Calculated with PBE+U in VASP, the band gap on the k-point mesh, formation energy and volume per atom of 8 crystals of space group P2_1/c are set out below. A gap below 0.1 eV counts as zero. The column of mean atomic mass follows directly from each formula rather than from the calculations.

| crystal | mean atomic mass (u) | gap on the k-point mesh (eV) | formation energy (eV/atom) | volume per atom (Å³) |
|---|---|---|---|---|
| Cs6Cr2O7 | 67.56 | 2.19 | -1.879 | 24.51 |
| Gd2MgPtO6 | 62.99 | 2.09 | -2.893 | 12.11 |
| VAg2O3 | 52.45 | 0.65 | -1.339 | 14.34 |
| Ba2Sr2Mn2O7 | 51.67 | 2.16 | -2.713 | 15.81 |
| HfCrO4 | 49.08 | 1.07 | -2.983 | 11.25 |
| Rb6Cr2O7 | 48.59 | 2.17 | -1.889 | 21.51 |
| K6Cr2O7 | 30.04 | 2.27 | -1.933 | 19.23 |
| LiV3O2F6 | 25.48 | 1.57 | -3.065 | 11.40 |

Crystals with a larger band gap on the k-point mesh tend to have a larger volume per atom as well. The tendency does not hold for LiV3O2F6 and VAg2O3. Here the crystal with the larger band gap on the k-point mesh, LiV3O2F6 (1.57 eV against 0.65 eV), has the smaller volume per atom (11.40 Å³ against 14.34 Å³). The largest band gap on the k-point mesh in the table belongs to K6Cr2O7, at 2.27 eV, and the smallest to VAg2O3, at 0.65 eV.